# Crystals that contain titanium: formation energy, mean nearest-neighbour distance and density

In this example, 10 crystals that contain titanium are compared. Their formation energy, mean nearest-neighbour distance and density were calculated with SCAN+rVV10, using VASP.

| crystal | structure | formation energy (eV/atom) | mean nearest-neighbour distance (Å) | density (g/cm³) |
|---|---|---|---|---|
| SrCaTiPtO6 | I-4 | -2.717 | 2.06 | 6.64 |
| TiBiO3 | R-3c | -2.238 | 2.09 | 8.44 |
| TiN | NiAs type | -1.819 | 2.14 | 5.25 |
| TiN | WC type | -1.713 | 2.15 | 5.27 |
| ZrTiS6 | Pm | -1.344 | 2.29 | 3.47 |
| Zr2Ti2C3N | R-3m | -1.240 | 2.22 | 5.98 |
| TiN | Pm-3m | -0.930 | 2.05 | 4.45 |
| Ti5Ir3 | P4/mmm | -0.912 | 2.66 | 11.42 |
| TiNiSi | P-62m | -0.852 | 2.40 | 5.82 |
| Ti5Ru3 | P4/mmm | -0.710 | 2.63 | 7.60 |

The mean nearest-neighbour distance ranges from 2.05 Å for TiN (Pm-3m) to 2.66 Å for Ti5Ir3. As a rule, crystals with a higher formation energy are seen to have a larger mean nearest-neighbour distance as well, although there are exceptions.

Not all crystals follow the trend, as TiN (Pm-3m) and TiN (NiAs type) show. The formation energy is higher for TiN (Pm-3m) (-0.930 eV/atom versus -1.819 eV/atom), but the mean nearest-neighbour distance of TiN (Pm-3m), 2.05 Å, is smaller than that of TiN (NiAs type), 2.14 Å. The formation energy of TiN (Pm-3m) (-0.930 eV/atom) is close to that of Ti5Ir3 (-0.912 eV/atom). Their mean nearest-neighbour distance, however, differs clearly, with 2.05 Å for TiN (Pm-3m) against 2.66 Å for Ti5Ir3.